Computed mean nearest-neighbour distance, bulk modulus, formation energy and shear modulus of crystals that contain germanium

This log entry collects the mean nearest-neighbour distance, bulk modulus, formation energy and shear modulus of 11 crystals that contain germanium, calculated at the MACE-MPA-0 level in MACE 0.3.16.

<table>
<tr><th>crystal</th><th>structure</th><th>mean nearest-neighbour distance (Å)</th><th>bulk modulus (GPa)</th><th>formation energy (eV/atom)</th><th>shear modulus (GPa)</th></tr>
<tr><td>SiGeO4</td><td>C222_1</td><td>1.66</td><td>17</td><td>-2.375</td><td>31</td></tr>
<tr><td>TiGe2O6</td><td>C2</td><td>1.77</td><td>24</td><td>-2.260</td><td>20</td></tr>
<tr><td>HfAl2GeO6</td><td>P4/mmm</td><td>1.98</td><td>210</td><td>-2.499</td><td>104</td></tr>
<tr><td>Si4Ge5C3</td><td>Cm</td><td>1.99</td><td>102</td><td>0.295</td><td>43</td></tr>
<tr><td>Si7Ge3C4</td><td>Imm2</td><td>2.02</td><td>122</td><td>0.188</td><td>49</td></tr>
<tr><td>Si5GeSn2C2</td><td>Cm</td><td>2.10</td><td>86</td><td>0.265</td><td>38</td></tr>
<tr><td>NbCo6Si3Ge3</td><td>P6mm</td><td>2.37</td><td>188</td><td>-0.338</td><td>84</td></tr>
<tr><td>NiPdGe</td><td>P-62m</td><td>2.52</td><td>147</td><td>-0.334</td><td>28</td></tr>
<tr><td>GeSn</td><td>zinc blende</td><td>2.64</td><td>52</td><td>0.025</td><td>19</td></tr>
<tr><td>YMn6Ge4Sn2</td><td>P-6m2</td><td>2.66</td><td>85</td><td>-0.224</td><td>70</td></tr>
<tr><td>Ge3SnTe2Se2</td><td>C2/m</td><td>2.89</td><td>49</td><td>-0.189</td><td>26</td></tr>
</table>

The highest bulk modulus in the table belongs to HfAl2GeO6 (210 GPa), the lowest bulk modulus to SiGeO4 (17 GPa). Crystals with a higher shear modulus tend to have a higher bulk modulus as well, though not in every case. Compared with NiPdGe, YMn6Ge4Sn2 has a higher shear modulus, 70 GPa against 28 GPa, and nevertheless a lower bulk modulus, 85 GPa against 147 GPa.